**Computed density, volume per atom and density of states near the Fermi level across crystals of space group P6_3/mmc**

The table lists the density, volume per atom and density of states near the Fermi level of 18 crystals of space group P6_3/mmc, calculated with rSCAN in VASP 6.6.1. Mean atomic masses are taken from the formulae, not from the calculations.

```
crystal  density (g/cm³)  mean atomic mass (u)  volume per atom (Å³)  DOS within 0.2 eV of the Fermi level (states/eV per atom)
Al                 2.805                  27.0                15.971                                                       0.37
MgTe2              4.691                  93.2                32.980                                                       0.15
TiSn               5.133                  83.3                26.944                                                       0.44
V2GeC              6.597                  46.6                11.738                                                       0.61
Cr2GeC             7.129                  47.2                10.984                                                       0.91
Nb2GeC             7.764                  67.6                14.460                                                       0.33
NbMoN2             8.611                  54.2                10.455                                                       0.31
Ag3As              8.776                  99.6                18.852                                                       0.17
TaSn               9.104                 149.8                27.327                                                       1.09
Pd2Si              9.426                  80.3                14.147                                                       0.41
Ag                10.374                 107.9                17.266                                                       0.27
TaMoN2            12.230                  76.2                10.350                                                       0.32
WMoN2             12.785                  77.0                 9.995                                                       0.33
W2GeC             14.179                 113.1                13.243                                                       0.45
Ru3W              14.448                 121.8                13.995                                                       0.99
Rh3W              14.601                 123.1                14.004                                                       0.73
Pt2Si             15.451                 139.4                14.983                                                       0.37
Au                18.607                 197.0                17.578                                                       0.27
```

The density of states near the Fermi level of TaSn is the highest in the table, at 1.09 states/eV per atom, and that of MgTe2 the lowest, at 0.15 states/eV per atom. Sorting by volume per atom does not bring the density of states near the Fermi level into any clear order. TiSn (26.944 Å³) and TaSn (27.327 Å³) differ little in volume per atom. Their density of states near the Fermi level, however, is 0.44 states/eV per atom and 1.09 states/eV per atom respectively.